Crystals with the wurtzite structure: band gap and lattice parameter c

I calculated the band gap and lattice parameter c of 10 crystals with the wurtzite structure with PBE+D3, using SIESTA, and put the results in the table below. The mean atomic mass column comes straight from the chemical formula, not from the calculations.

| crystal | band gap (eV) | mean atomic mass (u) | c (Å) |
|---|---|---|---|
| AlN | 4.25 | 20.49 | 5.01 |
| BP | 1.17 | 20.89 | 5.32 |
| ZnO | 0.96 | 40.69 | 5.26 |
| GaN | 1.83 | 41.87 | 5.24 |
| BeSe | 3.91 | 43.99 | 5.99 |
| ZnS | 2.44 | 48.72 | 6.27 |
| InN | 0.00 | 64.41 | 5.81 |
| CdS | 1.35 | 72.23 | 6.76 |
| MgTe | 2.59 | 75.95 | 7.43 |
| CuI | 1.59 | 95.22 | 7.05 |

- The lattice parameter c ranges from 5.01 Å for AlN up to 7.43 Å for MgTe.
- Crystals with a higher mean atomic mass mostly have a larger lattice parameter c as well, though not in every case.
- One case that doesn't fit is GaN compared with BP. The mean atomic mass of GaN is 41.87 u and that of BP is 20.89 u, but the lattice parameter c of GaN (5.24 Å) is smaller than the 5.32 Å of BP.
- I get a mean lattice parameter c of 5.35 Å for the 3 crystals that contain nitrogen and 6.30 Å for all others.
- Replacing one element by the next one down its group (AlN 5.01 Å, GaN 5.24 Å, InN 5.81 Å) raises the lattice parameter c every time.